For 8 films that contain iron, the following table gives the net spin moment per atom and work function. All values were calculated with WC, using SIESTA. Before these calculations, the structures were relaxed with PBEsol.

| crystal | crystal structure | film | net moment per atom (μB) | work function (eV) |
|---|---|---|---|---|
| Fe2NiPt(110) | Pmmm | 4.2 Å | 1.717 | 4.97 |
| Fe2PdPt(110) | Pmmm | 4.3 Å | 1.748 | 4.87 |
| Fe3Pt(111) | Cu3Au type | 6.4 Å | 2.248 | 4.78 |
| Fe2CoPt(001) | Cmcm | 8.1 Å | 1.978 | 4.76 |
| Fe5Co4Ni(110) | P4/mmm | 5.9 Å | 2.187 | 4.67 |
| Fe5CoNi4(110) | P2/m | 8.5 Å | 1.792 | 4.17 |
| MnFeNi(100) | I4mm | 3.6 Å | 2.285 | 3.87 |
| Al3Fe2(001) | I4/mmm | 7.1 Å | 0.000 | 3.09 |

The net spin moment per atom and the work function of these crystals do not appear to be related in any clear way. Of all the crystals listed, Fe2NiPt(110) has the largest work function (4.97 eV) and Al3Fe2(001) the smallest (3.09 eV).